## Sheets that contain tellurium, computed effective hole mass, band gap and effective electron mass

Calculated effective hole mass, band gap and effective electron mass for 6 sheets that contain tellurium follow. Method: r2SCAN+D3(BJ), program: VASP. Before this step, each structure was relaxed with PBE+D3(BJ).

| crystal | form | hole mass (mₑ) | band gap (eV) | electron mass (mₑ) |
|---|---|---|---|---|
| As2Te3 | 4 layers | 0.455 | 0.481 | 0.9 |
| Bi2Te3 | 3 layers | 0.196 | 0.650 | 0.1 |
| InTe | 3 layers | 0.915 | 1.006 | 0.3 |
| Bi2Sb4Te3Se6 | single layer | 1.073 | 1.139 | 0.1 |
| AlGaIn2Te2Se2 | 2 layers | 1.696 | 1.139 | 0.2 |
| BiTeCl | 2 layers | 1.528 | 1.329 | 0.2 |

Band gap is largest for BiTeCl, at 1.329 eV, and smallest for As2Te3, at 0.481 eV. In most pairs of crystals, the one with the larger band gap also has the larger effective hole mass. Bi2Te3 and As2Te3 break the pattern. Band gap: 0.650 eV for Bi2Te3, 0.481 eV for As2Te3. Effective hole mass: 0.196 mₑ for Bi2Te3, 0.455 mₑ for As2Te3, so the effective hole mass of Bi2Te3 is smaller.